**Crystals that contain vanadium compared by mean nearest-neighbour distance, maximum zone-centre phonon frequency without LO shift, elastic constant C12 and elastic constant C44**

This table gives calculated values of the mean nearest-neighbour distance, maximum zone-centre phonon frequency without LO shift, elastic constant C12 and elastic constant C44 for 9 crystals that contain vanadium, obtained with PET-OMat-S in UPET.

```json
[
  {"crystal": "SrVAs2 (I4/mmm)", "mean nearest-neighbour distance (Å)": 2.75, "max. phonon at Γ, no LO shift (cm⁻¹)": 293.95, "C12 (GPa)": 44.9, "C44 (GPa)": 38},
  {"crystal": "HfV2 (cubic Laves)", "mean nearest-neighbour distance (Å)": 2.73, "max. phonon at Γ, no LO shift (cm⁻¹)": 255.34, "C12 (GPa)": 112.8, "C44 (GPa)": 3},
  {"crystal": "RbYV2O6 (P4/mmm)", "mean nearest-neighbour distance (Å)": 2.09, "max. phonon at Γ, no LO shift (cm⁻¹)": 780.32, "C12 (GPa)": 115.4, "C44 (GPa)": 83},
  {"crystal": "Ta3V8W (R3m)", "mean nearest-neighbour distance (Å)": 2.65, "max. phonon at Γ, no LO shift (cm⁻¹)": 381.93, "C12 (GPa)": 158.9, "C44 (GPa)": 59},
  {"crystal": "TaVN2 (P-6m2)", "mean nearest-neighbour distance (Å)": 2.14, "max. phonon at Γ, no LO shift (cm⁻¹)": 626.77, "C12 (GPa)": 161.3, "C44 (GPa)": 190},
  {"crystal": "Hf2VAlO8 (I-4)", "mean nearest-neighbour distance (Å)": 1.85, "max. phonon at Γ, no LO shift (cm⁻¹)": 794.72, "C12 (GPa)": 165.2, "C44 (GPa)": 34},
  {"crystal": "VW3N4 (P3m1)", "mean nearest-neighbour distance (Å)": 1.96, "max. phonon at Γ, no LO shift (cm⁻¹)": 686.38, "C12 (GPa)": 210.7, "C44 (GPa)": 32},
  {"crystal": "Ta2VC3 (P-6)", "mean nearest-neighbour distance (Å)": 2.12, "max. phonon at Γ, no LO shift (cm⁻¹)": 762.22, "C12 (GPa)": 223.2, "C44 (GPa)": 117},
  {"crystal": "V2FeSi (Heusler)", "mean nearest-neighbour distance (Å)": 2.53, "max. phonon at Γ, no LO shift (cm⁻¹)": 353.99, "C12 (GPa)": 230.7, "C44 (GPa)": 76}
]
```

No crystal in the table exceeds the maximum zone-centre phonon frequency without LO shift of Hf2VAlO8, which is 794.72 cm⁻¹, and none falls below that of HfV2, which is 255.34 cm⁻¹. In most of the table, where the maximum zone-centre phonon frequency without LO shift is higher, the mean nearest-neighbour distance is smaller. SrVAs2 and HfV2 run against this tendency. Although the maximum zone-centre phonon frequency without LO shift of SrVAs2 is higher, 293.95 cm⁻¹ as against 255.34 cm⁻¹, its mean nearest-neighbour distance (2.75 Å) is larger than that of HfV2 (2.73 Å).